We calculated the maximum shift of a host atom and outward shift of the neighbours of 12 arsenic vacancies in crystals that contain arsenic with PET-OMAD-S, using UPET. The values are collected below.

| crystal | crystal structure | defect | max. shift of a host atom (Å) | mean outward shift of neighbours (Å) |
|---|---|---|---|---|
| Y8SbAs3Te4 | R-3m | As vacancy, cell of 31 atoms | 0.05 | 0.015 |
| Ag3As | P6_3/mmc | As vacancy, cell of 23 atoms | 0.07 | -0.033 |
| TiAs | P6_3/mmc | As vacancy (site 2 of 2), cell of 31 atoms | 0.09 | 0.084 |
| BaAg2As2 | I4/mmm | As vacancy, cell of 24 atoms | 0.18 | -0.101 |
| ScAl2As3 | P-6m2 | As vacancy (next to 6 Al), cell of 23 atoms | 0.22 | 0.219 |
| AlAs | rock salt | As vacancy, cell of 53 atoms | 0.24 | 0.242 |
| GaIn2As3 | I-4m2 | As vacancy (next to 4 In), cell of 29 atoms | 0.44 | -0.396 |
| In2AsP | R3m | As vacancy, cell of 27 atoms | 0.46 | -0.236 |
| GaInAs2 | P-4m2 | As vacancy, +1.5% biaxial strain in the (001) plane, cell of 31 atoms | 0.57 | -0.038 |
| GaAs | Pa-3 | As vacancy, cell of 31 atoms | 0.98 | -0.308 |
| Al3In2Sb2As3 | Cm | As vacancy (site 2 of 3), cell of 29 atoms | 0.98 | -0.142 |
| AlBSbAs | Pmm2 | As vacancy, cell of 31 atoms | 2.22 | -0.584 |

The As vacancy in AlBSbAs has the largest maximum shift of a host atom, at 2.22 Å. The As vacancy in Y8SbAs3Te4 has the smallest, at 0.05 Å. There is a general tendency for the maximum shift of a host atom to be smaller in crystals where the outward shift of the neighbours is larger. Compare the As vacancy in AlAs and the As vacancy in Ag3As: the outward shift of the neighbours of the As vacancy in AlAs is larger (0.242 Å against -0.033 Å), while its maximum shift of a host atom of 0.24 Å is larger than the 0.07 Å of the As vacancy in Ag3As. A further case is the As vacancy in Al3In2Sb2As3 against the As vacancy in GaIn2As3: outward shift of the neighbours of -0.142 Å for the As vacancy in Al3In2Sb2As3 and -0.396 Å for the As vacancy in GaIn2As3, so the As vacancy in Al3In2Sb2As3 has the larger outward shift of the neighbours, whereas the maximum shift of a host atom of the As vacancy in Al3In2Sb2As3 is larger (0.98 Å against 0.44 Å).